### Comparing surface energy and mean nearest-neighbour distance across films that contain indium

We used UPET with PET-MAD-S 1.6 to calculate the surface energy and mean nearest-neighbour distance of 13 films that contain indium. The table shows what came out.

| crystal | crystal structure | film | surface energy (J/m²) | mean nearest-neighbour distance (Å) |
|---|---|---|---|---|
| AgInTe2(11-20) | R3m | 9.3 Å | 0.2 | 2.75 |
| InBSb2(11-20) | P3m1 | 8.1 Å | 0.2 | 2.41 |
| GaInSe2(110) | P4/mmm | 11.3 Å | 0.3 | 2.73 |
| In2S3(0001) | R-3c | 6.0 Å | 0.3 | 2.45 |
| InSb(100) | I-4m2 | 8.7 Å | 0.4 | 2.97 |
| AlGaInBSb4(010) | Cm | 10.7 Å | 0.4 | 2.49 |
| GaInSb2(11-20) | P3m1 | 6.7 Å | 0.5 | 2.68 |
| In3SbP2(11-20) | P3m1 | 6.5 Å | 0.6 | 2.59 |
| In2Au(111) | antifluorite | 11.6 Å | 0.6 | 2.83 |
| InAg3(11-20) | P-6m2 | 9.2 Å | 0.7 | 2.82 |
| La3ScIn2(10-10) | P-3m1 | 4.8 Å | 0.9 | 3.21 |
| Y2Sc2InN5(110) | I4/mmm | 4.7 Å | 1.1 | 2.21 |
| AlIn3N4(11-20) | P3m1 | 5.1 Å | 1.5 | 1.99 |

We looked for a link between the surface energy and the mean nearest-neighbour distance, but in this table there is no clear one.